Here we consider 10 crystals that contain tantalum and report their density of states near the Fermi level and Fermi velocity, which were calculated at the rev-vdW-DF2 level with VASP. The crystal structures entering these calculations had been relaxed with PBE in a prior step. The mean atomic mass is not a result of the calculations but follows directly from the chemical formula.

| crystal | structure | DOS within 0.2 eV of the Fermi level (states/eV per atom) | mean atomic mass (u) | mean Fermi velocity (×10⁵ m/s) |
|---|---|---|---|---|
| Ta2CoMo | Heusler | 0.742 | 129.2 | 3.32 |
| TaNi3 | I4/mmm | 0.382 | 89.3 | 4.34 |
| TaGa3 | I4/mmm | 0.237 | 97.5 | 4.43 |
| TaPd3 | I4/mmm | 0.381 | 125.1 | 5.12 |
| TiTaRe2 | P2/m | 0.527 | 150.3 | 5.24 |
| ZrTaCN | P3m1 | 0.217 | 74.5 | 5.32 |
| TaRe2Mo | P2/m | 0.798 | 162.3 | 5.32 |
| TaVRe2 | P2/m | 0.590 | 151.1 | 5.48 |
| TaMoN2 | R-3m | 0.673 | 76.2 | 5.51 |
| TaNbRe2 | P2/m | 0.559 | 161.6 | 6.29 |

- Among these crystals, TaNbRe2 has the highest Fermi velocity, at 6.29 ×10⁵ m/s, while Ta2CoMo has the lowest, at 3.32 ×10⁵ m/s.
- Knowing the Fermi velocity of a crystal in this set says little about its mean atomic mass.
- The 4 crystals that contain rhenium have a mean Fermi velocity of 5.58 ×10⁵ m/s, compared with 4.67 ×10⁵ m/s for the rest.